For 13 films that contain yttrium we calculated the minimum direct gap, mean nearest-neighbour distance, ionisation energy and surface energy with r2SCAN+rVV10 in the unnamed code, and the results are in the table below.

```
crystal	crystal structure	film	minimum direct gap (eV)	mean nearest-neighbour distance (Å)	ionisation energy (eV)	surface energy (J/m²)
Y2ScGaN4(11-20)	R3m	6.6 Å	1.5	2.08	3.48	2.100
Y2O3(0001)	R-3c	10.1 Å	3.0	2.16	3.77	1.772
Ba2YNbO6(110)	Fm-3m	12.0 Å	2.8	2.15	5.44	1.584
Y2ZnNiO6(11-20)	R-3	8.1 Å	0.7	1.94	6.62	1.579
YPtSb(110)	half-Heusler	4.6 Å	0.2	2.68	3.50	1.366
YTaO4(110)	C2/c	14.2 Å	4.5	1.96	5.53	1.449
YVO4(101)	I4_1/a	13.7 Å	3.3	1.80	6.15	1.313
YPO4(110)	I4_1/amd	4.9 Å	5.0	1.66	7.63	1.214
Y2Si2O7(110)	C2/m	10.7 Å	4.8	1.73	6.51	1.270
LaY3O6(11-20)	P3m1	5.6 Å	3.0	2.19	4.16	1.626
YSc2In2N5(010)	Imm2	6.9 Å	1.2	2.27	4.05	1.290
YScInN3(110)	I4mm	7.0 Å	1.2	2.25	3.82	1.238
LaY4N5(11-20)	R-3m	7.0 Å	1.1	2.24	2.84	2.088
```

On the whole, the ionisation energy and the mean nearest-neighbour distance move in opposite directions: a higher ionisation energy tends to come with a smaller mean nearest-neighbour distance. YSc2In2N5(010) and Y2ScGaN4(11-20) do not follow this. The ionisation energy of YSc2In2N5(010) is higher (4.05 eV versus 3.48 eV), but its mean nearest-neighbour distance of 2.27 Å is larger than the 2.08 Å of Y2ScGaN4(11-20). The ionisation energy hardly differs between Y2ScGaN4(11-20) (3.48 eV) and YPtSb(110) (3.50 eV). The mean nearest-neighbour distance does, though: 2.08 Å for Y2ScGaN4(11-20), 2.68 Å for YPtSb(110).